Calculated minimum direct gaps for crystals of two elements

For 11 crystals of two elements, minimum direct gaps were calculated with G0W0@LDA in ABINIT. The table sums up what came out. All structures used here come from an earlier relaxation with PBEsol. Unlike the other columns, mean atomic mass follows from the chemical formula alone.

| crystal | structure | mean atomic mass (u) | minimum direct gap (eV) |
|---|---|---|---|
| TlCl | rock salt | 119.9 | 3.794 |
| SrI2 | fluorite | 113.8 | 4.707 |
| CaTe | rock salt | 83.8 | 3.885 |
| BaO | rock salt | 76.7 | 3.382 |
| WO3 | ReO3 type | 58.0 | 2.392 |
| SiGe | P3m1 | 50.4 | 1.258 |
| CaS | rock salt | 36.1 | 5.012 |
| Li2Se | antifluorite | 31.0 | 4.992 |
| AlF3 | ReO3 type | 21.0 | 13.373 |
| SiO2 | P4_2/mnm | 20.0 | 8.039 |
| Li2O | Pn-3m | 10.0 | 5.282 |

In most cases a higher mean atomic mass goes along with a smaller minimum direct gap. SrI2 and SiGe are a case where it does not hold. SrI2 has 113.8 u for mean atomic mass and SiGe has 50.4 u, yet the minimum direct gap of SrI2 is larger, at 4.707 eV against 1.258 eV. For minimum direct gap, the range runs from 1.258 eV for SiGe up to 13.373 eV for AlF3.